The table lists mean nearest-neighbour distance, lattice parameter c and formation energy for 7 crystals of space group Cmcm. All values were calculated with rVV10 in VASP.

| crystal | mean nearest-neighbour distance (Å) | c (Å) | formation energy (eV/atom) |
|---|---|---|---|
| CoPbH3 | 1.496 | 5.073 | 0.2424 |
| MoO3 | 1.815 | 3.775 | -2.0913 |
| WSe3 | 2.422 | 4.972 | 0.0677 |
| MoSe3 | 2.425 | 4.959 | -0.0256 |
| Si2Te | 2.452 | 3.896 | 0.0405 |
| Ge2Te | 2.586 | 4.101 | 0.0036 |
| Sn2Te | 2.880 | 4.503 | -0.0382 |

The highest formation energy is found for CoPbH3, with 0.2424 eV/atom. The lowest is found for MoO3, with -2.0913 eV/atom. A higher formation energy tends to go with a larger lattice parameter c. This is a tendency, not a strict rule. Si2Te and MoSe3 go against this tendency. Si2Te has the higher formation energy of the two (0.0405 eV/atom against -0.0256 eV/atom). Yet its lattice parameter c is smaller: 3.896 Å against 4.959 Å.